# Calculated surface energy, minimum direct gap and ionisation energy for films that contain oxygen

The table below lists the surface energy, minimum direct gap and ionisation energy of 10 films that contain oxygen. All values were calculated with r2SCAN in VASP.

| crystal | crystal structure | film | surface energy (J/m²) | minimum direct gap (eV) | ionisation energy (eV) |
|---|---|---|---|---|---|
| LaY3O6(11-20) | P3m1 | 7.4 Å | 1.341 | 3.354 | 4.4 |
| NaMoO3F(010) | P2_1/m | 7.4 Å | 0.411 | 3.574 | 8.5 |
| ZrSeO(100) | P4/nmm | 7.3 Å | 1.011 | 1.485 | 5.4 |
| CaCu2O3(100) | Pmmn | 8.1 Å | 0.673 | 0.490 | 4.3 |
| Au2O3(010) | Fdd2 | 12.8 Å | 1.417 | 0.494 | 6.7 |
| CeO2(111) | fluorite | 6.3 Å | 0.851 | 2.130 | 6.5 |
| Hf2N2O(001) | C2/c | 7.2 Å | 1.506 | 3.543 | 7.4 |
| Al2O3(100) | C2/m | 11.6 Å | 0.804 | 5.428 | 7.2 |
| SiGeO4(110) | C222_1 | 5.0 Å | 0.733 | 5.083 | 8.8 |
| MgTi2O5(001) | Cmcm | 5.0 Å | 1.480 | 3.486 | 6.2 |

In this table, a higher ionisation energy mostly comes with a larger minimum direct gap. We should read this as a tendency, since not every pair of crystals follows it. We can see an exception when we compare Au2O3(010) with LaY3O6(11-20). Au2O3(010) has the higher ionisation energy (6.7 eV against 4.4 eV), and yet its minimum direct gap of 0.494 eV is smaller than the 3.354 eV of LaY3O6(11-20). Among these crystals, the minimum direct gap is largest for Al2O3(100), where it reaches 5.428 eV. It is smallest for CaCu2O3(100), at 0.490 eV.